For this part of the report we calculated the elastic constant C13, longitudinal speed of sound, Drude plasma energy and Poisson's ratio of 13 crystals of space group P3m1 that contain nitrogen using r2SCAN in the unnamed plane-wave code, and the results are collected in the table.

| crystal | C13 (GPa) | longitudinal speed of sound (km/s) | Drude plasma energy (eV) | Poisson's ratio |
|---|---|---|---|---|
| TiVCN | 134 | 9.4 | 3.0 | 0.282 |
| Nb2WCN2 | 148 | 7.9 | 1.7 | 0.224 |
| TiMoN | 164 | 7.6 | 5.0 | 0.276 |
| Hf2TiC2N | 122 | 7.0 | 5.0 | 0.194 |
| ZrMoN | 140 | 6.9 | 4.5 | 0.281 |
| HfNbCN | 127 | 6.8 | 3.1 | 0.263 |
| Hf2TiCN2 | 148 | 6.7 | 5.9 | 0.215 |
| ZrHf2CN2 | 149 | 6.7 | 6.6 | 0.215 |
| TiWN | 197 | 6.4 | 5.5 | 0.283 |
| ZrWN | 182 | 6.0 | 5.1 | 0.287 |
| HfMoN | 150 | 5.9 | 4.6 | 0.273 |
| TaMoN | 261 | 5.7 | 6.8 | 0.356 |
| HfWN | 191 | 5.4 | 5.1 | 0.281 |

Crystals with a higher Drude plasma energy mostly have a lower longitudinal speed of sound. One case that goes against this is Hf2TiCN2 compared with HfMoN. With a Drude plasma energy of 5.9 eV against 4.6 eV, Hf2TiCN2 has the higher Drude plasma energy, but its longitudinal speed of sound of 6.7 km/s is higher than the 5.9 km/s of HfMoN.